**Calculated minimum optical phonon frequency and formation energy of crystals that contain tellurium**

We have now completed PET-MAD-S 1.6 calculations in UPET for 10 crystals that contain tellurium, and the table below gives the resulting minimum optical phonon frequency and formation energy for each of them.

```
crystal      structure  min. optical phonon at Γ (cm⁻¹)  formation energy (eV/atom)
CuBiTe2            R3m                            14.09                     -0.0113
Zn4PtTe4Se        P4mm                           -53.10                     -0.1016
CdGe3Te2S2      P4/mmm                          -180.11                     -0.1181
CdHg4Te3Se2       C2/m                           -36.34                     -0.1706
ZnSn2Pb3Te6       P4mm                          -106.06                     -0.3577
MgSn4Te4Se        I4mm                           -69.56                     -0.4310
SnPb5TeSe5        P3m1                            17.05                     -0.6077
MgZnHgTe3         P3m1                            24.27                     -0.6122
Cd5TeSe4         I-4m2                            32.92                     -0.7190
Zn5Te2Se3         Imm2                            50.15                     -0.7454
```

The table suggests that a higher minimum optical phonon frequency goes, more often than not, with a lower formation energy. This tendency does not hold everywhere. CuBiTe2 has a higher minimum optical phonon frequency than ZnSn2Pb3Te6 (14.09 cm⁻¹ against -106.06 cm⁻¹), yet its formation energy of -0.0113 eV/atom is higher than the -0.3577 eV/atom of ZnSn2Pb3Te6. The minimum optical phonon frequency ranges from -180.11 cm⁻¹ for CdGe3Te2S2 up to 50.15 cm⁻¹ for Zn5Te2Se3.

In the phonon table below, a negative frequency stands for an imaginary one, which means the structure is not stable in this form. These results leave open whether every one of the crystals can be produced, since some of them exist only as calculated structures.